Results for crystals that contain titanium: formation energy and c-axis phonon-limited resistivity at 300 K

The following table gives the formation energy and c-axis phonon-limited resistivity at 300 K of 7 crystals that contain titanium, as calculated in the unnamed code with PBEsol.

<table>
<tr><th>crystal</th><th>formation energy (eV/atom)</th><th>c-axis phonon-limited resistivity at 300 K (μΩ cm)</th></tr>
<tr><td>HfTiWC3 (P3m1)</td><td>-0.65</td><td>60.13</td></tr>
<tr><td>TiP (NiAs type)</td><td>-1.22</td><td>20.98</td></tr>
<tr><td>Ti3VC4 (I4/mmm)</td><td>-0.83</td><td>22.48</td></tr>
<tr><td>Zr3TiN4 (I4/mmm)</td><td>-1.88</td><td>17.64</td></tr>
<tr><td>TiAl (P4/mmm)</td><td>-0.41</td><td>30.89</td></tr>
<tr><td>TiP (P6_3/mmc)</td><td>-1.29</td><td>27.18</td></tr>
<tr><td>TiAlWC (P6_3mc)</td><td>-0.52</td><td>68.99</td></tr>
</table>

In most cases, a higher c-axis phonon-limited resistivity at 300 K goes together with a higher formation energy. Comparing HfTiWC3 with TiAl shows an exception. The c-axis phonon-limited resistivity at 300 K of HfTiWC3 is higher (60.13 μΩ cm against 30.89 μΩ cm), while its formation energy is lower (-0.65 eV/atom against -0.41 eV/atom).

The 3 crystals that contain carbon have a mean formation energy of -0.67 eV/atom. For the others, the mean is -1.20 eV/atom. Of the crystals in the table, TiAl has the highest formation energy, at -0.41 eV/atom, and Zr3TiN4 has the lowest, at -1.88 eV/atom.